Here are the density and density of states near the Fermi level of 8 crystals that contain sulfur, as obtained from r2SCAN+D3(BJ) calculations with VASP. Unlike the other columns, the mean atomic mass comes from the formula, not from the calculations. These results do not establish that all the crystals can be made, and some of them have only been described on paper.

| crystal | structure | density (g/cm³) | mean atomic mass (u) | DOS within 0.2 eV of the Fermi level (states/eV per atom) |
|---|---|---|---|---|
| TaNbS4 | P-6m2 | 5.70 | 67.0 | 0.824 |
| ZrMoS4 | Cm | 4.43 | 52.6 | 0.536 |
| ReMo2Se3S3 | Cm | 6.79 | 79.0 | 0.526 |
| TaWSeS3 | P3m1 | 7.74 | 90.0 | 0.409 |
| VSnSe2S2 | P3m1 | 4.93 | 65.3 | 0.324 |
| NbMo2Se3S3 | P3m1 | 5.87 | 68.7 | 0.280 |
| HfTaSnS6 | P3m1 | 5.77 | 74.5 | 0.251 |
| Pt2Se3S | Cm | 8.93 | 109.9 | 0.072 |

There is a tendency for the mean atomic mass to be higher where the density is higher. Compare NbMo2Se3S3 with HfTaSnS6: at 5.87 g/cm³ against 5.77 g/cm³, the density of NbMo2Se3S3 is higher, while its mean atomic mass of 68.7 u is lower than the 74.5 u of HfTaSnS6.

The extremes of the density are Pt2Se3S at 8.93 g/cm³ and ZrMoS4 at 4.43 g/cm³. Split the table into the 5 crystals that contain selenium and the others: the mean density is 6.85 g/cm³ for the first group and 5.30 g/cm³ for the second.